For 13 films with (11-20) faces, the work function and density of states near the Fermi level were calculated with BLYP using SIESTA, and the results are given below. The calculations used crystal structures that had been relaxed beforehand with PBEsol.

```
crystal,crystal structure,film,work function (eV),DOS within 0.2 eV of the Fermi level (states/eV per atom)
NiCu(11-20),R-3m,3.7 Å,3.99,0.98
Ti4C3N(11-20),R-3m,7.6 Å,3.31,0.34
NiCuTeSe(11-20),R3m,7.3 Å,4.37,0.53
ScB2(11-20),P6/mmm,10.9 Å,3.14,0.38
TaNbC2(11-20),P-6m2,5.5 Å,3.40,0.27
SnGeSiC(11-20),R3m,5.6 Å,4.38,0.43
Co2AsI(11-20),P-6m2,5.4 Å,4.45,0.81
PdPtBiSb(11-20),P3m1,4.2 Å,3.47,0.51
TiTaCN(11-20),R3m,4.6 Å,3.27,0.49
HfMoN2(11-20),P-6m2,7.4 Å,3.32,0.70
TaNbN(11-20),P3m1,4.7 Å,2.83,0.79
CoCuSi4(11-20),R-3m,3.9 Å,4.01,0.38
RuMo(11-20),WC type,9.6 Å,3.56,1.02
```

The density of states near the Fermi level of RuMo(11-20), 1.02 states/eV per atom, is the highest value in the table, and that of TaNbC2(11-20), 0.27 states/eV per atom, is the lowest. No clear connection between the work function and the density of states near the Fermi level can be seen in this table. With a work function of 3.31 eV, Ti4C3N(11-20) is very close to HfMoN2(11-20) (3.32 eV), but its density of states near the Fermi level of 0.34 states/eV per atom differs clearly from the 0.70 states/eV per atom of HfMoN2(11-20).